## Crystals of space group P-3m1 that contain selenium and their band gaps

Below you'll find the band gaps of 7 crystals of space group P-3m1 that contain selenium. Everything was calculated in GPAW at the WC level. All structures had already been relaxed with PBE+D3(BJ) before these calculations. The mean atomic mass follows directly from the chemical formula, so no calculation was needed for it.

| crystal | band gap (eV) | mean atomic mass (u) |
|---|---|---|
| VSnSe4 | 0.000 | 80.92 |
| WSeS | 0.666 | 98.29 |
| NbTeSe | 0.000 | 99.83 |
| MoTeSe | 0.273 | 100.84 |
| W2Se3S | 0.526 | 106.11 |
| SnTeSe | 0.000 | 108.43 |
| WTeSe | 0.486 | 130.14 |

WSeS and NbTeSe have nearly the same mean atomic mass, 98.29 u and 99.83 u, but their band gap differs clearly: 0.666 eV against 0.000 eV. There's no obvious trend connecting mean atomic mass with band gap in these data. Take the 3 crystals that contain tungsten: mean band gap 0.559 eV. The others: mean band gap 0.068 eV.